The table below lists the calculated outward shift of the neighbours, defect formation energy and maximum shift of a host atom of 9 copper vacancies in crystals that contain copper, obtained with PBEsol in VASP.

| crystal | crystal structure | defect | mean outward shift of neighbours (Å) | defect formation energy (eV) | max. shift of a host atom (Å) |
|---|---|---|---|---|---|
| AlCuPt2 | P4/mmm | Cu vacancy, cell of 31 atoms | -0.031 | 1.383 | 0.1 |
| YAl8Cu4 | I4/mmm | Cu vacancy, cell of 25 atoms | -0.036 | 1.006 | 0.1 |
| Ga2Cu2SeS3 | C2 | Cu vacancy, cell of 31 atoms | -0.093 | 0.707 | 0.2 |
| Ti2CuW2 | Cm | Cu vacancy, cell of 24 atoms | -0.016 | 1.762 | 0.1 |
| Al5CuWMo | P4/mmm | Cu vacancy, cell of 31 atoms | -0.016 | 1.486 | 0.0 |
| Ti2AlCu | Cmmm | Cu vacancy, cell of 31 atoms | 0.015 | 2.112 | 0.1 |
| MgCuP | Pnma | Cu vacancy, cell of 23 atoms | -0.039 | 0.431 | 0.1 |
| MgCuSb | I-4m2 | Cu vacancy, −1.5% biaxial strain in the (001) plane, cell of 23 atoms | -0.110 | 0.082 | 0.2 |
| Al2CuAgSe4 | I-4 | Cu vacancy, cell of 31 atoms | -0.116 | 0.623 | 0.1 |

Next, set defect formation energy against outward shift of the neighbours. On the whole, the crystals with a higher defect formation energy are those with a larger outward shift of the neighbours. Compare the Cu vacancy in Ga2Cu2SeS3 with the Cu vacancy in MgCuP. With 0.707 eV against 0.431 eV, the Cu vacancy in Ga2Cu2SeS3 has the higher defect formation energy, and still its outward shift of the neighbours is smaller: -0.093 Å against -0.039 Å. Reading down the column, the Cu vacancy in Ti2AlCu has the largest outward shift of the neighbours, 0.015 Å, and the Cu vacancy in Al2CuAgSe4 the smallest, -0.116 Å. We treat the defects as neutral and take their energies for exchange of atoms with the pure elements.